This table holds calculated values, not measured ones: the defect formation energy, gap between filled and empty levels and maximum atomic spin moment of 6 point defects in crystals that contain tellurium, obtained with PBE in VASP 6.6.1.

| crystal | crystal structure | defect | defect formation energy (eV) | gap between filled and empty levels (eV) | max. spin moment of an atom (μB) |
|---|---|---|---|---|---|
| BaTiTe2H2 | Pmm2 | H vacancy (2-fold site), +0.75% biaxial strain in the (100) plane, cell of 23 atoms | -0.196 | 0.00 | 0.4 |
| GeSb2Te2Se2 | – | Ge-on-Sb antisite (next to 6 Te), sheet, cell of 28 atoms | -0.028 | 0.00 | 0.1 |
| La4Ti5Te3O24 | P1 | Ti vacancy (site 1 of 5), cell of 35 atoms | 11.079 | 0.00 | 0.6 |
| K5Te3 | I4/m | K vacancy (6-fold site), cell of 31 atoms | 1.589 | 0.00 | 0.1 |
| CaTe | rock salt | Ca interstitial, cell of 33 atoms | 6.472 | 0.00 | 0.0 |
| GaTe | – | Ga-on-Te antisite, sheet, cell of 36 atoms | 2.755 | 0.00 | 0.1 |

I find the highest defect formation energy for the Ti vacancy in La4Ti5Te3O24, 11.079 eV, and the lowest for the H vacancy in BaTiTe2H2, -0.196 eV. Knowing the defect formation energy of a crystal in this table tells me little about its maximum atomic spin moment. I treat the defects as neutral and give their energies for exchange of atoms with the pure elements.